Survey of effective hole mass, band gap and volume per atom in crystals that contain silicon

Here are 9 crystals that contain silicon with their effective hole mass, band gap and volume per atom. Every value was computed with r2SCAN, and the runs were done in GPAW 26.7.0.

```
crystal	structure	hole mass (mₑ)	band gap (eV)	volume per atom (Å³)
SiSn	P-6m2	0.124	0.384	27.1
Be2SiGeAs4	I-4	0.214	0.879	19.4
HfNiSi	half-Heusler	0.626	0.848	15.9
Si3SnC2	P321	0.317	1.154	14.7
SiSn3C4	P-43m	0.503	1.954	14.4
YInSi2O7	C2	2.483	4.400	12.5
Si5SnC6	C2	0.513	1.758	11.2
TiSi3O8	C2/m	1.463	2.224	8.5
Si3GeO8	C2/m	1.276	4.827	8.2
```

YInSi2O7 stands out with the largest effective hole mass in the table (2.483 mₑ), and SiSn has the smallest effective hole mass (0.124 mₑ). As a rule, though not without exceptions, a crystal with a larger volume per atom in this table has a smaller effective hole mass.

Not every crystal fits, though. HfNiSi has a volume per atom of 15.9 Å³ against 14.4 Å³ for SiSn3C4, but its effective hole mass, at 0.626 mₑ, is larger than the 0.503 mₑ of SiSn3C4. The 3 crystals that contain oxygen have a mean effective hole mass of 1.741 mₑ, compared with 0.383 mₑ for the rest.